The table below lists the Poisson's ratio and volume per atom of 8 crystals with the half-Heusler structure that contain arsenic, as calculated with MACE-MPA-0 in MACE 0.3.16.

\begin{tabular}{lrr}
\hline
crystal & Poisson's ratio & volume per atom (Å³) \\
\hline
HfIrAs & 0.3580 & 19.178 \\
PtGeAs & 0.3897 & 19.015 \\
PdGeAs & 0.4342 & 18.891 \\
LiZnAs & 0.2721 & 17.884 \\
TiIrAs & 0.3982 & 17.680 \\
ZrCoAs & 0.3057 & 16.602 \\
ScNiAs & 0.2837 & 16.426 \\
FeSiAs & 0.4616 & 14.018 \\
\hline
\end{tabular}

Of the crystals in the table, HfIrAs has the largest volume per atom, at 19.178 Å³, and FeSiAs has the smallest, at 14.018 Å³. No clear relation between volume per atom and Poisson's ratio is apparent in this table. Despite closely similar values of volume per atom (17.884 Å³ for LiZnAs, 17.680 Å³ for TiIrAs), the Poisson's ratio is 0.2721 for LiZnAs and 0.3982 for TiIrAs.